Below are the Fermi velocity, density of states near the Fermi level and mean nearest-neighbour distance of 16 crystals with the rock-salt structure. We calculated them with r2SCAN, using the unnamed plane-wave code. Unlike the other values, the mean atomic mass is simply worked out from the formula.

\begin{tabular}{lrrrr}
\hline
crystal & mean atomic mass (u) & mean Fermi velocity (×10⁵ m/s) & DOS within 0.2 eV of the Fermi level (states/eV per atom) & mean nearest-neighbour distance (Å) \\
\hline
NaSb & 72 & 5.1 & 1.09 & 3.1135 \\
AuBr & 138 & 4.0 & 0.28 & 2.8750 \\
NdS & 88 & 2.4 & 1.15 & 2.8885 \\
YbSe & 126 & 1.2 & 0.63 & 2.9116 \\
InP & 73 & 7.0 & 0.50 & 2.7466 \\
HgTe & 164 & 7.7 & 0.58 & 3.0450 \\
AlP & 29 & 6.4 & 0.29 & 2.5235 \\
BP & 21 & 11.7 & 0.35 & 2.1601 \\
YTe & 108 & 8.0 & 0.57 & 3.0828 \\
GaP & 50 & 8.1 & 0.51 & 2.5592 \\
ZnSe & 72 & 4.2 & 0.27 & 2.6581 \\
BeTe & 68 & 6.7 & 0.28 & 2.6847 \\
NdTe & 136 & 1.4 & 1.96 & 3.2164 \\
ScC & 28 & 6.0 & 0.67 & 2.3390 \\
NbC & 52 & 8.4 & 0.35 & 2.2408 \\
HfB & 95 & 7.3 & 0.51 & 2.4127 \\
\hline
\end{tabular}

On the whole, a crystal with a larger mean nearest-neighbour distance also has a higher mean atomic mass. This is a tendency, not a law. NaSb is an exception. Its mean nearest-neighbour distance is larger than that of AuBr (3.1135 Å against 2.8750 Å). Yet its mean atomic mass is lower: 72 u against 138 u. Another counter-example is BeTe compared with HfB. The larger mean nearest-neighbour distance belongs to BeTe, with 2.6847 Å against 2.4127 Å. Even so, BeTe has a mean atomic mass of 68 u, which is lower than the 95 u of HfB. The mean nearest-neighbour distance ranges from 2.1601 Å for BP to 3.2164 Å for NdTe. The series BP 2.1601 Å, AlP 2.5235 Å, GaP 2.5592 Å, InP 2.7466 Å changes one element at a time, down a single group. The mean nearest-neighbour distance grows steadily along it.